## Band gap, elastic constant C44, transverse speed of sound and longitudinal speed of sound of crystals that contain thallium

The table holds band gap, elastic constant C44, transverse speed of sound and longitudinal speed of sound for 11 crystals that contain thallium. The values come from r2SCAN calculations run in VASP.

<table>
<tr><th>crystal</th><th>structure</th><th>band gap (eV)</th><th>C44 (GPa)</th><th>transverse speed of sound (km/s)</th><th>longitudinal speed of sound (km/s)</th></tr>
<tr><td>LuTlSe2</td><td>R-3m</td><td>1.306</td><td>27.54</td><td>1.827</td><td>3.17</td></tr>
<tr><td>TlAs</td><td>zinc blende</td><td>0.000</td><td>30.07</td><td>1.692</td><td>3.15</td></tr>
<tr><td>AlTlSb2</td><td>P-4m2</td><td>0.000</td><td>30.36</td><td>1.982</td><td>3.56</td></tr>
<tr><td>AlTlAsP</td><td>P3m1</td><td>0.000</td><td>26.77</td><td>2.433</td><td>4.40</td></tr>
<tr><td>Y3TlC</td><td>Pm-3m</td><td>0.000</td><td>67.09</td><td>3.227</td><td>5.12</td></tr>
<tr><td>GaTlSb2</td><td>P-4m2</td><td>0.000</td><td>26.20</td><td>1.833</td><td>3.33</td></tr>
<tr><td>TlMo3N</td><td>Pm-3m</td><td>0.000</td><td>100.68</td><td>3.279</td><td>5.97</td></tr>
<tr><td>Ti3TlN</td><td>Pm-3m</td><td>0.000</td><td>36.58</td><td>1.337</td><td>4.76</td></tr>
<tr><td>TlCuS2</td><td>P-4m2</td><td>0.000</td><td>30.00</td><td>1.908</td><td>3.90</td></tr>
<tr><td>Sc3TlC</td><td>Pm-3m</td><td>0.000</td><td>86.10</td><td>3.783</td><td>5.99</td></tr>
<tr><td>Lu3TlC</td><td>Pm-3m</td><td>0.000</td><td>76.59</td><td>2.681</td><td>4.23</td></tr>
</table>

Of all entries, Sc3TlC has the highest longitudinal speed of sound, at 5.99 km/s, and TlAs the lowest, at 3.15 km/s. The tendency is clear but not strict: a higher transverse speed of sound usually means a higher longitudinal speed of sound.

AlTlSb2 and Ti3TlN do not fit. The transverse speed of sound is higher for AlTlSb2 (1.982 km/s against 1.337 km/s), while the longitudinal speed of sound of AlTlSb2 is lower (3.56 km/s against 4.76 km/s). Averaged over the 3 crystals that contain carbon, the longitudinal speed of sound is 5.11 km/s. For the remaining crystals it is 4.03 km/s.